For 8 crystals of space group Fm-3m, the table shows band gaps. These are results of HSE06 calculations run in VASP 6.6.1. The structures had been relaxed beforehand with PBE. Mean atomic mass is taken from the formula rather than calculated.

```
crystal,mean atomic mass (u),band gap (eV)
Rb2InAuI6,124.41,0.000
CsTlCl3,88.73,1.740
Cs2AgAsCl6,66.13,2.230
Cs2AgSbCl6,70.81,2.308
Cs2AgBiCl6,79.54,2.919
K2TaNbO6,44.80,3.075
BaCaTi2O6,36.91,3.208
K2SiF6,24.47,9.453
```

Broadly, as the mean atomic mass rises here, the band gap falls. Not every pair follows the tendency. Cs2AgBiCl6 has a higher mean atomic mass than Cs2AgAsCl6 (79.54 u and 66.13 u), but its band gap is larger (2.919 eV and 2.230 eV). Along Cs2AgAsCl6 2.230 eV, Cs2AgSbCl6 2.308 eV, Cs2AgBiCl6 2.919 eV only one element changes, moving down its group. Each step raises the band gap.